### Calculated volume per atom, elastic constant C33 and elastic constant C11 of crystals of space group R3 that contain sulfur

Each of the 6 crystals of space group R3 that contain sulfur below is given with its volume per atom, elastic constant C33 and elastic constant C11. These were calculated with PBEsol in the unnamed code.

| crystal | volume per atom (Å³) | C33 (GPa) | C11 (GPa) |
|---|---|---|---|
| Zn6Se5S | 21.81 | 127.8 | 108 |
| Ni3SO6 | 9.01 | 236.7 | 331 |
| Mg6Se5S | 25.51 | 68.8 | 71 |
| AlGaIn2S6 | 19.68 | 136.8 | 144 |
| Cd6Se5S | 27.52 | 83.9 | 75 |
| Hg6Se5S | 28.24 | 82.9 | 72 |

Where the elastic constant C33 is higher, the volume per atom is mostly smaller. Compare Cd6Se5S and Mg6Se5S. The elastic constant C33 is higher for Cd6Se5S (83.9 GPa) than for Mg6Se5S (68.8 GPa). The volume per atom is larger for Cd6Se5S (27.52 Å³) than for Mg6Se5S (25.51 Å³). The volume per atom climbs steadily in the series Zn6Se5S 21.81 Å³, Cd6Se5S 27.52 Å³, Hg6Se5S 28.24 Å³, in which one element moves down its group. At 28.24 Å³, the volume per atom of Hg6Se5S is the largest here. The volume per atom of Ni3SO6, 9.01 Å³, is the smallest.